Using VASP at the AM05 level, we obtained the maximum atomic spin moments of 19 crystals of four elements, as listed below. Structural relaxation had been carried out beforehand with PBEsol. Mean atomic masses were taken from the formulas and are not results of the calculations.

```
crystal,structure,max. spin moment of an atom (μB),mean atomic mass (u)
MnIn2AgSe4,I-42m,3.90,89
MnFe2Ni6Pt3,Pmm2,3.40,92
Ba2NbFeO6,P4/mmm,3.32,52
TaFePb2O6,P4/mmm,3.20,75
CsKMnH6,F-43m,3.07,26
TiMnCo4Si2,P4/nmm,3.04,49
Fe3Co6Si2Ge,P-3m1,2.70,54
Fe3Ni6Si2Ge,P-3m1,2.65,54
Mn4Co4CO,P4/mmm,2.44,48
Fe2Cu2Te3S,C2,2.27,82
TiNbV2O8,Cmm2,1.37,31
Sr2TiRuO6,I4/m,1.26,42
HfTi2VO8,P-1,0.89,38
Ti2AlGaO6,R3,0.87,29
TiNb2VS8,Cm,0.56,45
Nb2Co2CuAg,Pmma,0.42,79
Pd2IrRuGe2,P4/nmm,0.40,109
VWCN,I-4m2,0.31,65
Ti2VMn4W,R-3m,0.00,69
```

MnIn2AgSe4 shows the largest maximum atomic spin moment in the set, 3.90 μB, and Ti2VMn4W the smallest, 0.00 μB. The maximum atomic spin moment and the mean atomic mass do not appear to be related in any systematic way here. For the 5 entries that contain vanadium, the mean maximum atomic spin moment is 0.63 μB, against 2.35 μB for the others.